Calculated refractive index, minimum direct gap and density of crystals that contain hafnium

For each of 8 crystals that contain hafnium, refractive index, minimum direct gap and density are given. These were obtained with PBEsol, run in VASP.

```
crystal	structure	long-wavelength refractive index	minimum direct gap (eV)	density (g/cm³)
Hf2TiGeO8	P2/m	2.3	2.19	7.53
ZrHfGe2O8	I-4	2.2	4.14	7.29
HfGeO4	Amm2	1.6	4.47	3.71
MgHfO3	R3c	2.0	5.22	7.41
HfSnO4	P2_12_12	2.2	3.05	8.35
Hf3GeO8	Immm	2.2	2.24	8.76
Hf2SN2	P-3m1	3.0	1.87	9.98
Mg2HfTiO6	I4mm	2.0	2.82	4.75
```

Where the density is higher, the refractive index is usually higher as well. The trend is not followed by Hf3GeO8 and Hf2TiGeO8. The density of Hf3GeO8 is higher (8.76 g/cm³, against 7.53 g/cm³ for Hf2TiGeO8), while the refractive index of Hf3GeO8, at 2.2, is lower than the 2.3 of Hf2TiGeO8.